The table lists the distance to the site's neighbours, maximum atomic spin moment and change in volume per atom of 6 point defects in crystals that contain molybdenum, calculated with PBE+D3(BJ) in VASP.

```
crystal,crystal structure,defect,mean distance to neighbours (Å),max. spin moment of an atom (μB),change in volume (%)
NbMoS4,P-6m2,"Fe-doped, cell of 24 atoms",2.318,1.2,-1.17
MoS2,P6_3/mmc,"Fe-doped, +2.4% biaxial strain in the (0001) plane, cell of 24 atoms",2.346,1.8,-0.59
WMoO4,P-6m2,"6.25% F, −1% biaxial strain in the (0001) plane",2.188,0.3,0.47
VMoSe2S2,P-6m2,12.5% Cl,2.443,0.0,0.78
VMoS4,P-3m1,25% Al,2.357,0.8,1.29
WMoS4,P-3m1,"Bi-doped, cell of 48 atoms",2.609,0.2,2.32
```

The largest maximum atomic spin moment in the table belongs to Fe-doped MoS2, the smallest maximum atomic spin moment to VMoSe2S2 with 12.5% Cl. On the whole, a larger maximum atomic spin moment goes with a smaller change in volume per atom. Compare Fe-doped MoS2 and Fe-doped NbMoS4: the first has the larger maximum atomic spin moment, 1.8 μB against 1.2 μB, but its change in volume per atom is larger, -0.59 % against -1.17 %.